**Crystals that contain nickel: net spin moment per atom and bulk modulus**

All the values in the table below come from calculations, not measurements: PBEsol in the unnamed plane-wave code was used to work out the net spin moment per atom and bulk modulus of 11 crystals that contain nickel.

\begin{tabular}{lrrr}
\hline
crystal & structure & net moment per atom (μB) & bulk modulus (GPa) \\
\hline
Mg4NiO5 & C2/m & 0.200 & 168 \\
Co2Ni4Pt3 & C2/m & 0.833 & 247 \\
Al3Fe2Ni3 & Amm2 & 0.527 & 177 \\
MnAlNiAu & Pmmm & 0.836 & 163 \\
MnAl3Ni4 & Im-3m & 0.480 & 175 \\
FeNi6Pt & Fm-3m & 0.865 & 232 \\
Al4Co3Ni2Ru3 & P2/m & 0.145 & 217 \\
MnCoNi4Pt2Mo8 & I4/mmm & 0.084 & 275 \\
In2CoNi & P4/mmm & 0.180 & 143 \\
VNiSi & half-Heusler & 0.292 & 185 \\
La2MnNiO6 & R-3 & 0.500 & 186 \\
\hline
\end{tabular}

Sorting the table by bulk modulus does not put the net spin moment per atom into any recognisable order. The largest net spin moment per atom in this table is that of FeNi6Pt, 0.865 μB, while the smallest is that of MnCoNi4Pt2Mo8, 0.084 μB.